## Calculated change in volume per atom, maximum gap near the Fermi level and distance to the site's neighbours for point defects in crystals that contain sulfur

Here are 9 point defects in crystals that contain sulfur with their change in volume per atom, maximum gap near the Fermi level and distance to the site's neighbours, calculated with optB88-vdW using SIESTA.

```
crystal    crystal structure                                                              defect  change in volume (%)  max. gap near the Fermi level (eV)  mean distance to neighbours (Å)
ZnCdHgS3                P3m1  Mn-doped, +2% biaxial strain in the (0001) plane, cell of 24 atoms                -0.005                                0.42                            2.467
MgZnCdS3                P3m1                                          In-doped, cell of 36 atoms                 1.243                                1.26                            2.634
MgZn3S4                 P3m1                                                              25% As                 3.384                                0.50                            2.519
Cd6Se5S                 P3m1                                          Te-doped, cell of 36 atoms                 1.102                                0.52                            2.814
Li3NbS4                P-43m                                          Ag-doped, cell of 32 atoms                -0.242                                2.39                            2.603
RbLiS                 P4/nmm                                          Sb-doped, cell of 24 atoms                 5.375                                1.88                            2.855
MgZn2CdS4                R3m                                          Ga-doped, cell of 32 atoms                 1.654                                1.19                            2.518
CdHgS2                   R3m                                          Zn-doped, cell of 28 atoms                -1.937                                0.39                            2.362
SnS2                  P6_3mc                                                              25% Hf                -1.151                                0.87                            2.576
```

In terms of maximum gap near the Fermi level, the range runs from 0.39 eV for Zn-doped CdHgS2 up to 2.39 eV for Ag-doped Li3NbS4. There is a tendency for a larger maximum gap near the Fermi level to come with a larger distance to the site's neighbours.

Ag-doped Li3NbS4 and Te-doped Cd6Se5S go the other way. The maximum gap near the Fermi level is 2.39 eV for Ag-doped Li3NbS4 and 0.52 eV for Te-doped Cd6Se5S, so larger for Ag-doped Li3NbS4, but the distance to the site's neighbours of Ag-doped Li3NbS4 is smaller, 2.603 Å against 2.814 Å. Taking the 5 crystals that contain cadmium, the mean maximum gap near the Fermi level is 0.76 eV, against 1.41 eV for the rest.